# Calculated ionisation energy, electron affinity and minimum direct gap of films with (100) faces

The ionisation energy, electron affinity and minimum direct gap of 10 films with (100) faces were computed with LDA. GPAW was used for all runs, and the table shows the results. The structures used here were relaxed with PBEsol before these calculations were made.

| crystal | crystal structure | film | ionisation energy (eV) | electron affinity (eV) | minimum direct gap (eV) |
|---|---|---|---|---|---|
| ZrO2(100) | – | 9 Å, Zr at the surface | 5.5 | 2.5 | 3.029 |
| BaTa2O6(100) | Pbam | 12.2 Å | 6.2 | 3.6 | 3.332 |
| Si3GeSn2(100) | I-4m2 | 6.2 Å, H-capped | 4.6 | 3.6 | 1.024 |
| Zr4HfO10(100) | I4/m | 8.0 Å | 4.4 | 3.6 | 0.786 |
| Ga5As3P2(100) | Imm2 | 7.9 Å | 5.3 | 4.3 | 0.990 |
| Ga2InP3(100) | I-4m2 | 7.9 Å | 5.4 | 4.4 | 1.411 |
| ZnGeN2(100) | Pna2_1 | 8.2 Å | 5.9 | 4.7 | 1.255 |
| GaNO4(100) | I-4 | 4.5 Å | 8.1 | 4.9 | 3.285 |
| Ga2O3(100) | C2/m | 6.0 Å | 7.4 | 5.2 | 2.186 |
| SiGeO4(100) | Pmn2_1 | 8.3 Å | 7.2 | 6.1 | 1.082 |

At the top of the range in minimum direct gap is BaTa2O6(100), with 3.332 eV. At the bottom is Zr4HfO10(100), with 0.786 eV. As a tendency, the ionisation energy is higher in crystals whose minimum direct gap is larger. ZrO2(100) and SiGeO4(100) go against this. ZrO2(100) has a larger minimum direct gap (3.029 eV against 1.082 eV), yet its ionisation energy is lower (5.5 eV against 7.2 eV).